## Calculated volume per atom and density for crystals with the diamond structure

I ran LDA calculations in the unnamed code on 14 crystals with the diamond structure, and the table below collects their volume per atom and density.

```
crystal  volume per atom (Å³)  density (g/cm³)
Ir                      20.54             15.5
Be                      14.05              1.1
Br                      38.07              3.5
Sb                      39.53              5.1
S                       22.36              2.4
Ba                      48.35              4.7
Se                      29.33              4.5
Sn                      33.91              5.8
Ge                      22.21              5.4
P                       19.15              2.7
Te                      42.88              4.9
Rh                      19.60              8.7
Cl                      29.61              2.0
Mg                      37.48              1.1
```

- For volume per atom, the range runs from 14.05 Å³ for Be up to 48.35 Å³ for Ba.
- The density does not follow the volume per atom in any clear way here.
- I compute density as mean atomic mass over volume per atom, in u per Å³, and convert to g/cm³ with a factor of 1.6605.